We report calculated density and volume per atom for 14 crystals with the zinc-blende structure that contain silicon. Calculations used PBE in VASP. The mean atomic masses listed are formula-based values, not calculation results.

| crystal | density (g/cm³) | mean atomic mass (u) | volume per atom (Å³) |
|---|---|---|---|
| SiPb | 6.287 | 117.64 | 31.07 |
| SiSb | 4.217 | 74.92 | 29.50 |
| SiSe | 3.071 | 53.53 | 28.94 |
| HfSi | 6.185 | 103.29 | 27.73 |
| TiSi | 2.608 | 37.98 | 24.18 |
| TaSi | 7.222 | 104.52 | 24.03 |
| GaSi | 3.581 | 48.90 | 22.68 |
| VSi | 3.102 | 39.51 | 21.15 |
| MnSi | 3.496 | 41.51 | 19.72 |
| CuSi | 4.036 | 45.82 | 18.85 |
| FeSi | 4.021 | 41.97 | 17.33 |
| NiSi | 4.218 | 43.39 | 17.08 |
| CoSi | 4.389 | 43.51 | 16.46 |
| SiO | 2.572 | 22.04 | 14.23 |

The volume per atom of SiPb, 31.07 Å³, is the maximum of the set. The minimum, 14.23 Å³, belongs to SiO. In most cases the volume per atom is larger where the mean atomic mass is higher. CuSi deviates from this trend: its mean atomic mass (45.82 u) exceeds that of TiSi (37.98 u), yet its volume per atom (18.85 Å³) is smaller than that of TiSi (24.18 Å³).